Crystals with the bcc structure and their mean nearest-neighbour distance, product of resistivity and mean free path, Drude plasma energy and density

For 6 crystals with the bcc structure, we compute the mean nearest-neighbour distance, product of resistivity and mean free path, Drude plasma energy and density with SCAN, using VASP 6.6.1, and collect the results in the table below.

<table>
<tr><th>crystal</th><th>mean nearest-neighbour distance (Å)</th><th>resistivity × mean free path (×10⁻¹⁶ Ω m²)</th><th>Drude plasma energy (eV)</th><th>density (g/cm³)</th></tr>
<tr><td>Nb</td><td>2.87</td><td>4.0</td><td>9.23</td><td>8.49</td></tr>
<tr><td>Ta</td><td>2.83</td><td>4.0</td><td>9.39</td><td>17.16</td></tr>
<tr><td>W</td><td>2.73</td><td>8.0</td><td>8.08</td><td>19.48</td></tr>
<tr><td>Mo</td><td>2.73</td><td>6.2</td><td>8.79</td><td>10.21</td></tr>
<tr><td>V</td><td>2.58</td><td>3.4</td><td>8.40</td><td>6.43</td></tr>
<tr><td>Cr</td><td>2.43</td><td>6.0</td><td>7.36</td><td>7.79</td></tr>
</table>

Crystals with a higher Drude plasma energy tend to have a larger mean nearest-neighbour distance as well. Ta does not follow this trend. Its Drude plasma energy is higher than that of Nb (9.39 eV against 9.23 eV), but its mean nearest-neighbour distance is smaller (2.83 Å against 2.87 Å). At 2.87 Å, the mean nearest-neighbour distance of Nb is the largest mean nearest-neighbour distance in the table. The smallest mean nearest-neighbour distance belongs to Cr, with 2.43 Å.